### The volume per atom and Debye temperature of crystals that contain carbon

In the table below are the volume per atom and Debye temperature of 17 crystals that contain carbon. These values were not taken from elsewhere but calculated by us with PBEsol in the unnamed code.

```
crystal,structure,volume per atom (Å³),elastic Debye temperature (K)
GePbC2,P3m1,14.92,432.0
Zr3CN,R-3,14.57,516.2
YMnC,P4/nmm,14.47,400.8
Nb2SiC,P-6m2,13.61,471.1
Ta3VC2,P3m1,12.91,458.4
ZrV2C,Cmcm,12.50,583.8
Ti3GaC2,P6_3/mmc,12.22,715.0
Hf3C2N,P-3m1,11.99,558.8
VWC2,R3m,11.88,366.4
TiAlMo2C2,P6_3/mmc,11.88,657.9
V2AlC,R3m,11.69,763.5
NbV5C3,P31m,11.16,533.7
Ta3VC4,Cmmm,10.47,637.5
Nb2VCN2,I4/mmm,10.11,707.7
Ti4CN3,I4/mmm,9.43,966.2
V4C3O,Cmmm,8.84,891.6
V3CN2,Immm,8.56,883.8
```

The Debye temperature ranges from 366.4 K for VWC2 up to 966.2 K for Ti4CN3. The table suggests that a larger volume per atom goes, more often than not, with a lower Debye temperature. This tendency does not hold everywhere. Zr3CN has a larger volume per atom than VWC2 (14.57 Å³ against 11.88 Å³), yet its Debye temperature of 516.2 K is higher than the 366.4 K of VWC2. A further exception appears in the comparison of Ti3GaC2 with NbV5C3, where the larger volume per atom belongs to Ti3GaC2 (12.22 Å³ as opposed to 11.16 Å³) even though the Debye temperature of Ti3GaC2, 715.0 K, is higher than that of NbV5C3, 533.7 K.